Films that contain magnesium: work function, mean nearest-neighbour distance, density of states near the Fermi level and band gap

The table below lists the work function, mean nearest-neighbour distance, density of states near the Fermi level and band gap of 7 films that contain magnesium, all calculated with AM05 in SIESTA.

```
crystal         crystal structure                     film  work function (eV)  mean nearest-neighbour distance (Å)  DOS within 0.2 eV of the Fermi level (states/eV per atom)  band gap (eV)
Mg3Zn5In2(100)                  –   8 Å, In at the surface                3.84                                 2.75                                                        0.3           0.00
Mg3Zn5Cd2(100)                  –   8 Å, Cd at the surface                3.71                                 2.73                                                        0.4           0.00
MgZn(100)                       –   8 Å, Mg at the surface                2.94                                 2.74                                                        0.4           0.00
Mg3Zn5Al2(100)                  –   8 Å, Al at the surface                4.07                                 2.69                                                        0.4           0.00
Li2Mg(0001)                     –  15 Å, Mg at the surface                3.35                                 3.05                                                        0.5           0.00
CaMg(11-20)                  R-3m                   11.1 Å                1.75                                 3.36                                                        1.0           0.00
La2MgCd(110)                    –  11 Å, Mg at the surface                2.16                                 3.29                                                        1.1           0.00
```

There is a general tendency for the work function to be smaller when the mean nearest-neighbour distance is larger, but it is a tendency, not a strict rule. Mg3Zn5In2(100) and Mg3Zn5Cd2(100) go against the trend. The mean nearest-neighbour distance is larger for Mg3Zn5In2(100) (2.75 Å versus 2.73 Å), but the work function of Mg3Zn5In2(100) (3.84 eV) is larger than that of Mg3Zn5Cd2(100) (3.71 eV).